The table lists 8 films with (110) faces with their surface energy and mean nearest-neighbour distance. All values were calculated with MACE-MPA-0 in MACE.

```
crystal       crystal structure    film  surface energy (J/m²)  mean nearest-neighbour distance (Å)
LiTiO2(110)              P4/mmm   4.2 Å                    0.5                               1.9951
ZrO2(110)                P2_1/c   7.3 Å                    1.0                               2.0536
AlCo(110)             CsCl type  12.0 Å                    2.1                               2.4404
AlAs(110)           zinc blende  10.1 Å                    0.7                               2.4487
Al2CoAg(110)             P4/mmm   8.1 Å                    1.3                               2.5092
CuPd(110)             CsCl type  10.7 Å                    1.3                               2.6062
Zr2Cu(110)               I4/mmm   9.0 Å                    1.6                               2.7497
HfOs(110)             CsCl type   6.8 Å                    2.4                               2.7560
```

Of all entries, HfOs(110) has the highest surface energy (2.4 J/m²). At the other end stands LiTiO2(110), with 0.5 J/m². The mean nearest-neighbour distance and the surface energy tend to rise together. Where the mean nearest-neighbour distance is larger, the surface energy is mostly higher too. Compare CuPd(110) and AlCo(110). The mean nearest-neighbour distance of CuPd(110) is larger, at 2.6062 Å against 2.4404 Å. Yet its surface energy is lower: 1.3 J/m² against 2.1 J/m². The crystals AlCo(110) and AlAs(110) have almost equal mean nearest-neighbour distance (2.4404 Å and 2.4487 Å). Yet their surface energy is clearly different (2.1 J/m² and 0.7 J/m²).